Table of effective hole mass and effective electron mass for crystals of two elements

For 13 crystals of two elements, this entry gives effective hole mass and effective electron mass as obtained from mBJ calculations in VASP. All structures were first relaxed with PBE. Only the formula is needed for the mean atomic mass, which is therefore not a result of the calculations.

```
crystal,structure,hole mass (mₑ),electron mass (mₑ),mean atomic mass (u)
GeSe,R3m,0.1,0.31,75.8
GaAs,zinc blende,0.2,0.07,72.3
GaP,zinc blende,0.3,0.34,50.3
GaP,R-3m,0.3,0.32,50.3
Si3C,P3,0.5,0.47,24.1
SiC,P6_3mc,0.6,0.54,20.0
BN,wurtzite,0.7,0.44,12.4
AlN,wurtzite,0.7,0.33,20.5
SbF3,Fm-3m,1.0,0.66,44.7
Lu2O3,P-3m1,1.0,0.51,79.6
Y2O3,P-3m1,1.2,0.92,45.2
Al2O3,R-3,2.5,0.43,20.4
BiF3,Fm-3m,2.7,0.69,66.5
```

Y2O3 shows the largest effective electron mass in the table (0.92 mₑ), while GaAs shows the smallest (0.07 mₑ). Crystals with a larger effective electron mass tend to have a larger effective hole mass as well. SiC runs against this tendency: its effective electron mass of 0.54 mₑ is larger than that of Al2O3 (0.43 mₑ), yet its effective hole mass, 0.6 mₑ, is smaller than the 2.5 mₑ of Al2O3.